Computed density and volume per atom for a set of crystals of space group Cm

We begin with a table of 15 crystals of space group Cm. It shows the density and volume per atom of each crystal, calculated in VASP with r2SCAN.

| crystal | density (g/cm³) | volume per atom (Å³) |
|---|---|---|
| Al2Ga2PN3 | 4.26 | 12.98 |
| Ga2In2SbAsP2 | 5.09 | 25.62 |
| Zr2Hf4P5C | 8.59 | 17.14 |
| Cd3Te2S | 5.45 | 31.73 |
| SiGe4C | 4.84 | 18.92 |
| Lu2TiNbO7 | 6.14 | 14.81 |
| Si5Ge6Pb | 4.77 | 22.71 |
| AlGa2N3 | 5.20 | 11.08 |
| MgZn2O3 | 4.74 | 11.84 |
| Ga6PN5 | 5.66 | 12.69 |
| TaNb5N6 | 9.29 | 10.86 |
| Al2In4SbAs5 | 5.08 | 27.51 |
| Al6GaAs6N | 4.01 | 20.54 |
| AlGaIn3As4P | 5.03 | 25.50 |
| Li4Nb4SO7 | 5.44 | 10.38 |

Among these crystals, the density is highest for TaNb5N6 and lowest for Al6GaAs6N, with values of 9.29 g/cm³ and 4.01 g/cm³ respectively. Knowing the density of a crystal in this table does not allow a reliable guess at its volume per atom. A useful relation for what follows: density equals mean atomic mass over volume per atom. For a mass in u and a volume in Å³, we multiply by 1.6605 to express the density in g/cm³. Of the crystals in the table, 3 contain niobium. Their mean density is 6.96 g/cm³, whereas the remaining crystals have a mean of 5.23 g/cm³. The crystals Si5Ge6Pb and MgZn2O3 agree closely in density (4.77 g/cm³ against 4.74 g/cm³) but differ markedly in volume per atom (22.71 Å³ against 11.84 Å³).